**Sommerfeld coefficient and quasiparticle mass enhancement of crystals of three elements**

This table gathers calculated Sommerfeld coefficient and quasiparticle mass enhancement for 8 crystals of three elements. The calculations were done in w2dynamics with PBEsol+DMFT. The geometries were not relaxed in this step, but earlier with r2SCAN. DMFT describes the paramagnet at 600 K. We list the mean atomic mass for reference. It is worked out from the formula, not from the calculations.

```
crystal                   mean atomic mass (u)  Sommerfeld coefficient γ (mJ/(K²·mol of atoms))  mass enhancement
TiNbCo4 (Pmma)                              63                                             6.24             1.460
Ni3CuSn2 (P6/mmm)                           80                                             1.27             1.327
Co2ReGe (Heusler)                           94                                             5.81             1.473
FeGePb (Ima2)                              112                                            21.63             4.636
YCuO3 (cubic perovskite)                    40                                             0.64             1.291
Al3CuRu2 (P4/mmm)                           58                                             0.70             1.082
TaRh6Mo (P-6m2)                            112                                             1.93             1.163
Sr2CuS3 (Immm)                              56                                             0.29             1.002
```

FeGePb has the largest quasiparticle mass enhancement here, 4.636, while Sr2CuS3 has the smallest quasiparticle mass enhancement, 1.002. Crystals with a larger quasiparticle mass enhancement mostly have a larger Sommerfeld coefficient as well. The tendency does not hold everywhere. Compare Ni3CuSn2 and TaRh6Mo: the quasiparticle mass enhancement is 1.327 for Ni3CuSn2 and 1.163 for TaRh6Mo, while the Sommerfeld coefficient is 1.27 mJ/(K²·mol of atoms) for Ni3CuSn2 and 1.93 mJ/(K²·mol of atoms) for TaRh6Mo, so the Sommerfeld coefficient of Ni3CuSn2 is smaller.